## The elastic constant C11 and Young's modulus of crystals of three elements from calculation

The table below collects the elastic constant C11 and Young's modulus of 9 crystals of three elements, all of which were calculated at the MACE-MPA-0 level with MACE.

```
crystal            C11 (GPa)  Young's modulus (GPa)
K5Sr2Sb3 (I4/mmm)       32.5                     24
CdCoAs (P4/nmm)        144.3                     29
In2SbP (R-3m)           86.1                     58
Mg4As2Se (P4/mmm)       92.3                     62
ZrWTe8 (P422)           77.8                     63
Zr2V3Mn (R-3m)         194.7                    111
MoSiC2 (R3m)           291.0                    214
MnCoP (P-62m)          271.0                    243
Zr2SiN4 (spinel)       379.7                    301
```

On the whole, the elastic constant C11 and the Young's modulus rise together: where the elastic constant C11 is higher, the Young's modulus is usually higher too. One pair that goes against it is CdCoAs and ZrWTe8. Although CdCoAs has the higher elastic constant C11, 144.3 GPa compared with 77.8 GPa, its Young's modulus of 29 GPa is lower than the 63 GPa of ZrWTe8.